# Calculated density and degree of spin polarisation near the Fermi level of crystals of four elements

We report here the density and degree of spin polarisation near the Fermi level of 6 crystals of four elements, as calculated at the PBE level in the unnamed code. These calculations cannot establish whether every crystal considered here can actually be synthesised. Some are known only as hypothetical structures.

| crystal | structure | density (g/cm³) | degree of spin polarisation (%) |
|---|---|---|---|
| MnCoNi3Pt3 | P-4m2 | 13.779 | 56.97 |
| CrAlCoSb | P2_1 | 7.122 | 46.34 |
| Ti4CrFe2Ir | R3m | 8.307 | 32.06 |
| Sc2Ni2I3N3 | P-6m2 | 5.446 | 24.25 |
| HfRuPb2O6 | C2/m | 9.785 | 98.32 |
| Mn2HgIr4Ge | R-3m | 15.967 | 87.00 |

A higher degree of spin polarisation near the Fermi level is, on the whole, accompanied by a higher density. This tendency is not without exceptions. CrAlCoSb has a higher degree of spin polarisation near the Fermi level than Ti4CrFe2Ir (46.34 % against 32.06 %), yet its density is lower (7.122 g/cm³ against 8.307 g/cm³). Mn2HgIr4Ge shows the highest density (15.967 g/cm³) and Sc2Ni2I3N3 the lowest (5.446 g/cm³).